**Distance to the site's neighbours and density of states near the Fermi level of point defects in crystals that contain tin from calculation**

For 7 point defects in crystals that contain tin, the table reports distance to the site's neighbours and density of states near the Fermi level. All entries come from PBE+D3(BJ) calculations run in the unnamed code.

| crystal | crystal structure | defect | mean distance to neighbours (Å) | DOS within 0.4 eV of the Fermi level (states/eV per atom) |
|---|---|---|---|---|
| PtSnTe4 | P2/m | Sb-doped, cell of 24 atoms | 3.003 | 0.419 |
| Sn2TeSeS2 | P3m1 | Br-doped, cell of 36 atoms | 2.918 | 0.269 |
| TaSnSe2S2 | Pm | As-doped, cell of 24 atoms | 2.690 | 0.298 |
| ReSnS4 | P-6m2 | As-doped, cell of 24 atoms | 2.605 | 0.317 |
| TaSnSe4 | P-3m1 | 25% As | 2.603 | 0.287 |
| PtSnSe3S | P3m1 | As-doped, cell of 24 atoms | 2.508 | 0.254 |
| SnO | P4/nmm | F-doped, cell of 32 atoms | 2.396 | 0.069 |

Crystals with a higher density of states near the Fermi level mostly have a larger distance to the site's neighbours as well, though not without exceptions. For As-doped ReSnS4 (density of states near the Fermi level 0.317 states/eV per atom, distance to the site's neighbours 2.605 Å) and Br-doped Sn2TeSeS2 (density of states near the Fermi level 0.269 states/eV per atom, distance to the site's neighbours 2.918 Å), the tendency fails: the higher density of states near the Fermi level belongs to As-doped ReSnS4, yet its distance to the site's neighbours is smaller. Values of density of states near the Fermi level range from 0.069 states/eV per atom for F-doped SnO up to 0.419 states/eV per atom for Sb-doped PtSnTe4.